Listed are 8 crystals of space group Cm that contain sulfur together with their maximum lasting d-shell moment and band gap. The numbers come from calculations with PBEsol+DMFT, run in w2dynamics 1.1.5 on the bands of Quantum ESPRESSO 7.5. The geometries used here come from an earlier relaxation with r2SCAN+D3(BJ), not with the method that produced the tabulated values. The calculations assume a paramagnet at 600 K. Unlike the other columns, the mean atomic mass comes from the formula alone and needs no calculation.

| crystal | max. lasting moment of a d shell (μB) | band gap (eV) | mean atomic mass (u) |
|---|---|---|---|
| TiWS4 | 0.11 | 0.00 | 59.99 |
| HfTiVTe2S4 | 2.10 | 0.00 | 73.42 |
| Zr3TiSe4S4 | 0.04 | 0.42 | 63.81 |
| VWS4 | 0.28 | 0.00 | 60.50 |
| WMo3Se6S2 | 0.03 | 0.87 | 84.14 |
| WMo3Se4S4 | 0.08 | 0.93 | 76.32 |
| Ti4Te5S3 | 0.12 | 0.00 | 77.14 |
| WMo3SeS7 | 0.00 | 0.90 | 64.59 |

Crystals with a larger band gap tend to have a smaller maximum lasting d-shell moment, though the trend has exceptions. There are exceptions, WMo3Se4S4 among them. Its band gap (0.93 eV) is larger than that of WMo3Se6S2 (0.87 eV), while its maximum lasting d-shell moment (0.08 μB) is larger than that of WMo3Se6S2 (0.03 μB). If you separate out the 3 crystals that contain molybdenum, their mean band gap comes to 0.90 eV. The remaining crystals have a mean of 0.08 eV.